For this table we calculated the maximum shift of a host atom and defect formation energy of 10 copper interstitials, using PET-OMat-S as implemented in UPET.

| crystal | crystal structure | defect | max. shift of a host atom (Å) | defect formation energy (eV) |
|---|---|---|---|---|
| ZnIn2O4 | spinel | Cu interstitial, cell of 29 atoms | 1.251 | 2.6 |
| Ba2ZrSnO6 | I4/m | Cu interstitial, cell of 31 atoms | 0.902 | 4.2 |
| ScCuTeO | Pmm2 | Cu interstitial, cell of 33 atoms | 0.565 | 0.8 |
| Si13C3 | Pm | Cu interstitial, cell of 33 atoms | 0.545 | 0.9 |
| Ge | P4_32_12 | Cu interstitial, cell of 25 atoms | 0.304 | 0.5 |
| GaB2As3 | P3m1 | Cu interstitial, cell of 25 atoms | 0.262 | 2.4 |
| TaWSi2C4 | P3m1 | Cu interstitial, cell of 33 atoms | 0.226 | 1.8 |
| AlGa5N6 | Cm | Cu interstitial, cell of 37 atoms | 0.151 | 4.6 |
| ZrHf2TiO8 | P-42m | Cu interstitial, cell of 49 atoms | 0.129 | 3.8 |
| Al4GaP5 | Cm | Cu interstitial, cell of 31 atoms | 0.068 | 1.2 |

Among the crystals in the table, the Cu interstitial in AlGa5N6 has the highest defect formation energy at 4.6 eV, and the Cu interstitial in Ge has the lowest at 0.5 eV. In this table, defect formation energy and maximum shift of a host atom do not appear to be related in any clear way. Defect energies are given for neutral defects, with atoms exchanged with the pure elements.